### Crystals of space group Cmme: density and volume per atom

This report covers 8 crystals of space group Cmme. Their density and volume per atom were obtained from PBE calculations carried out with VASP 6.6.1.

| crystal | density (g/cm³) | volume per atom (Å³) |
|---|---|---|
| ScInGeTe4 | 5.73 | 30.771 |
| Zn3BiAs | 6.55 | 24.336 |
| Cd3BiAs | 6.91 | 29.866 |
| Pb2ClOF | 7.30 | 22.065 |
| TlCuO | 7.48 | 21.018 |
| Hg3BiAs | 10.17 | 28.924 |
| TiW | 11.63 | 16.536 |
| TaV | 12.03 | 15.999 |

Crystals with a higher density tend to have a smaller volume per atom, though this is not a strict rule. The tendency does not hold for Hg3BiAs and Pb2ClOF. The density of Hg3BiAs is higher, 10.17 g/cm³ compared with 7.30 g/cm³, but its volume per atom, 28.924 Å³, is larger than that of Pb2ClOF, 22.065 Å³. Although Hg3BiAs has the larger volume per atom, it is the denser of the two because its atoms are heavier on average: 177.1 u against 97.0 u for Pb2ClOF. If we split the table into the 3 crystals that contain bismuth and the rest, the mean volume per atom comes out at 27.709 Å³ and 21.278 Å³ respectively. The volume per atom spans the range from 15.999 Å³ for TaV to 30.771 Å³ for ScInGeTe4.

The volumes from PBE are usually slightly too large, which leaves the densities slightly too low.